## Data on crystals of four elements: elastic constant C44 and Young's modulus

Below are the elastic constant C44 and Young's modulus of 9 crystals of four elements. All values come from MACE-MPA-0 calculations run in MACE 0.3.16.

| crystal | C44 (GPa) | Young's modulus (GPa) |
|---|---|---|
| AlGaB2As4 (P-42m) | 47.85 | 101.4 |
| Zn5BeTeS5 (P3m1) | 25.80 | 80.8 |
| TiNb2Co7Mo3 (R3m) | 67.41 | 203.0 |
| Li2ScTaIr4 (R-3m) | 70.34 | 206.9 |
| LiPb2IO6 (Fm-3m) | 23.45 | 61.8 |
| InCuSn2O6 (R3) | 34.48 | 121.5 |
| TaVSiC (R3m) | 27.89 | 129.9 |
| ZrZnB2O6 (R-3) | 47.11 | 159.3 |
| Sr2MgOsO6 (Fm-3m) | 69.34 | 175.0 |

Of all entries, Li2ScTaIr4 has the highest Young's modulus (206.9 GPa) and LiPb2IO6 the lowest (61.8 GPa). Across the table, the Young's modulus tends to be higher in crystals whose elastic constant C44 is higher. The tendency does not hold for AlGaB2As4 and TaVSiC. Although the elastic constant C44 of AlGaB2As4, 47.85 GPa, is higher than that of TaVSiC, 27.89 GPa, its Young's modulus of 101.4 GPa is lower than the 129.9 GPa of TaVSiC.